Using MACE-MPA-0 in MACE, the outward shift of the neighbours, defect formation energy and maximum shift of a host atom were calculated for 12 point defects in crystals that contain indium, and these values make up the table below.

```
crystal     crystal structure                                                                                      defect  mean outward shift of neighbours (Å)  defect formation energy (eV)  max. shift of a host atom (Å)
YSc2In2N5                C2/m                                                         Sc-on-In antisite, cell of 30 atoms                                 -0.05                         -4.46                           0.08
GaIn4P5                   R3m                                           Ga-on-In antisite (site 3 of 4), cell of 30 atoms                                 -0.13                         -0.32                           0.14
In4Se3S3                  R32                                                          S-on-Se antisite, cell of 30 atoms                                 -0.08                         -0.16                           0.12
In2CdSiAs4              I-42m                                                         In-on-Si antisite, cell of 32 atoms                                  0.21                          0.22                           0.21
La2InNi2               P4/mbm                                                                Ni vacancy, cell of 29 atoms                                  0.04                          0.49                           0.15
GaIn2Te3                 Immm                                                         Te-on-In antisite, cell of 30 atoms                                 -0.01                          0.83                           0.06
Ga3InP4                 P-43m                                                          P-on-In antisite, cell of 32 atoms                                 -0.25                          1.87                           0.25
Ga3In2N5                   C2                                                   N vacancy (site 2 of 3), cell of 29 atoms                                 -0.11                          2.00                           0.27
Ga3InAs2P2               Pmm2  P vacancy (next to 2 Ga and 2 In), +1% biaxial strain in the (001) plane, cell of 31 atoms                                 -0.36                          2.07                           0.59
GaInP2                     Pm                                                  In vacancy (site 2 of 3), cell of 23 atoms                                 -0.24                          2.66                           0.37
AlGa2InO6                  R3                                                   O vacancy (site 1 of 2), cell of 39 atoms                                 -0.06                          4.66                           0.56
Al3InO6                    Cm                                                  Al vacancy (site 1 of 3), cell of 29 atoms                                  0.25                         10.91                           0.47
```

The maximum shift of a host atom ranges from 0.06 Å for the Te-on-In antisite in GaIn2Te3, which has the smallest maximum shift of a host atom, up to 0.59 Å for the P vacancy in Ga3InAs2P2, which has the largest maximum shift of a host atom. Crystals with a larger maximum shift of a host atom tend to have a higher defect formation energy as well, although this is a general tendency and not a strict rule. The Ga-on-In antisite in GaIn4P5 does not follow this trend, however: its maximum shift of a host atom is larger than that of the Te-on-In antisite in GaIn2Te3 (0.14 Å against 0.06 Å), yet its defect formation energy, -0.32 eV, is lower than the 0.83 eV of the Te-on-In antisite in GaIn2Te3.